# Calculated densities for crystals that contain oxygen

For this exercise we calculated the densities of 9 crystals that contain oxygen with revPBE, using VASP, and collected the results in the table. The column with the mean atomic mass comes straight from the formula, not from the calculations.

```
crystal,mean atomic mass (u),density (g/cm³)
HfO2 (P4_2/nmc),70,10.18
CoO (WC type),37,6.45
SrVO3 (cubic perovskite),37,5.27
PbO2 (fluorite),80,9.82
MnO (rock salt),35,5.16
ZrO2 (P2_1/c),41,5.59
Cu3O2 (I4/mmm),45,5.88
SiO2 (P6_422),20,2.35
PbO2 (rutile),80,8.72
```

Crystals with a higher mean atomic mass mostly have a higher density as well, although this is a tendency rather than a strict rule. Compare ZrO2 with CoO. Although ZrO2 has the higher mean atomic mass of the two (41 u against 37 u), its density of 5.59 g/cm³ is lower than the 6.45 g/cm³ of CoO. Why is ZrO2 less dense than CoO when its atoms are heavier? Density is the mean atomic mass divided by the volume per atom, and the volume per atom of ZrO2, 12.21 Å³, is well above the 9.65 Å³ of CoO. That is the full explanation.